This table collects elastic constant C12 and minimum optical phonon frequency for 12 crystals of space group P3m1, each calculated with PBE in VASP.

```
crystal	C12 (GPa)	min. optical phonon at Γ (cm⁻¹)
AlInBi2	26	24
ZnCd3Te4	29	23
Zn4Te3Se	34	38
Al3BiSbP	37	38
Zn3HgSe4	38	24
MgCd2SeS2	39	40
Be3HgS4	45	43
MgSnN2	86	128
Al2Ga2PN3	86	77
TiSi3C4	102	111
ZrHfCN	148	156
Nb2CO	166	127
```

The minimum optical phonon frequency is highest for ZrHfCN and lowest for ZnCd3Te4, at 156 cm⁻¹ and 23 cm⁻¹ respectively. Crystals with a higher elastic constant C12 mostly have a higher minimum optical phonon frequency as well. The trend does not hold for Zn3HgSe4 and Zn4Te3Se. Although the elastic constant C12 of Zn3HgSe4 is higher (38 GPa versus 34 GPa), its minimum optical phonon frequency is lower (24 cm⁻¹ versus 38 cm⁻¹). Split by whether they contain carbon, the crystals differ in mean minimum optical phonon frequency: 131 cm⁻¹ for those 3, 48 cm⁻¹ for the others.

Such calculations leave open whether all of these crystals can be made, since some exist only on paper.